## Calculated density and volume per atom of crystals of space group I4/mmm

Runs with PBEsol in VASP give the density and volume per atom of 9 crystals of space group I4/mmm shown below. The mean atomic mass is not a calculated result. It follows from the formula.

```
crystal,mean atomic mass (u),density (g/cm³),volume per atom (Å³)
HCl,18,1.4,21.67
TlCu2S2,79,7.2,18.34
Ag2Au,138,13.6,16.84
CaC2,21,2.3,15.47
TaSi2,79,9.1,14.42
Ru,101,12.5,13.40
PbO2,80,10.5,12.63
VSi2,36,4.7,12.51
YNi2B2C,40,6.3,10.56
```

No clear trend links volume per atom to density in this table. To get the density in g/cm³, divide the mean atomic mass (in u) by the volume per atom (in Å³) and multiply by 1.6605.